I ran LDA calculations in SIESTA for 7 films with (10-10) faces, and the table collects the resulting mean nearest-neighbour distance and work function.

\begin{tabular}{lrrrr}
\hline
crystal & crystal structure & film & mean nearest-neighbour distance (Å) & work function (eV) \\
\hline
KNa2Bi(10-10) & – & 9 Å, K at the surface & 3.034 & 1.734 \\
Na3Bi(10-10) & – & 9 Å, Na at the surface & 2.994 & 2.836 \\
Pb(10-10) & hcp & 14.9 Å & 3.333 & 3.773 \\
In3Ni2(10-10) & P-3m1 & 7.5 Å & 2.509 & 4.415 \\
Cu3Ag2Au3Sb4(10-10) & – & 11 Å, Ag at the surface & 2.629 & 4.891 \\
PdRh(10-10) & – & 9 Å, Rh at the surface & 2.621 & 5.508 \\
GeSnCl(10-10) & – & 8 Å, H-capped, Cl at the surface & 2.367 & 6.117 \\
\hline
\end{tabular}

The work function is largest for GeSnCl(10-10), with 6.117 eV, and smallest for KNa2Bi(10-10), with 1.734 eV. In most cases, a crystal whose mean nearest-neighbour distance is larger has a work function that is smaller. Pb(10-10) and KNa2Bi(10-10) are a case where the trend breaks. Although Pb(10-10) has the larger mean nearest-neighbour distance, at 3.333 Å versus 3.034 Å, its work function is larger, at 3.773 eV versus 1.734 eV.